Data set: mean nearest-neighbour distance and phonon-limited hole mobility at 300 K of crystals of two elements

We calculate the mean nearest-neighbour distance and phonon-limited hole mobility at 300 K of 8 crystals of two elements with PBEsol, running Quantum ESPRESSO 7.5, and collect the results in this table. For the mobility, the bands were fitted to HSE06 in VASP, and the electron–phonon couplings come from a GGA in Quantum ESPRESSO.

```
crystal    structure  mean nearest-neighbour distance (Å)  hole mobility at 300 K (cm²/(V s))
AlAs     zinc blende                               2.4569                              188.25
MgS         wurtzite                               2.4445                               16.16
ZnS      zinc blende                               2.3170                               47.37
GaAs     zinc blende                               2.4519                              405.70
InP      zinc blende                               2.5433                              168.06
AlN      zinc blende                               1.8950                               26.30
AlSb     zinc blende                               2.6654                              461.75
AlP      zinc blende                               2.3675                               97.87
```

AlSb has the highest phonon-limited hole mobility at 300 K in the table, at 461.75 cm²/(V s), and MgS has the lowest, at 16.16 cm²/(V s). As a rule, though not without exceptions, the mean nearest-neighbour distance is larger where the phonon-limited hole mobility at 300 K is higher. The tendency does not hold for ZnS and MgS. Although ZnS has a higher phonon-limited hole mobility at 300 K (47.37 cm²/(V s), against 16.16 cm²/(V s) for MgS), its mean nearest-neighbour distance of 2.3170 Å is smaller than the 2.4445 Å of MgS. The series AlN 26.30 cm²/(V s), AlP 97.87 cm²/(V s), AlAs 188.25 cm²/(V s), AlSb 461.75 cm²/(V s) replaces one element by the next one down its group, and the phonon-limited hole mobility at 300 K grows at every step.